**Crystals that contain gallium: Poisson's ratio, effective electron mass and birefringence from calculation**

For 6 crystals that contain gallium, the Poisson's ratio, effective electron mass and birefringence were computed with PBEsol in VASP, and the results appear in the table.

| crystal | Poisson's ratio | electron mass (mₑ) | birefringence, extraordinary less ordinary index |
|---|---|---|---|
| LuAlGa2O6 (R3) | 0.31 | 0.3 | -0.03 |
| Na2GaH4ClO4 (P4/nmm) | 0.29 | 0.4 | -0.02 |
| Sr2VGaO6 (Fm-3m) | 0.26 | 1.5 | 0.00 |
| GaN (wurtzite) | 0.26 | 0.2 | 0.04 |
| LuGaO3 (cubic perovskite) | 0.28 | 0.5 | 0.00 |
| Al2GaInO6 (P-3m1) | 0.30 | 0.3 | -0.07 |

The birefringence and the Poisson's ratio tended to move in opposite directions in this table. A counterexample came from LuAlGa2O6 and Al2GaInO6: with -0.03 the birefringence of LuAlGa2O6 was higher than the -0.07 of Al2GaInO6, but its Poisson's ratio of 0.31 was higher than 0.30.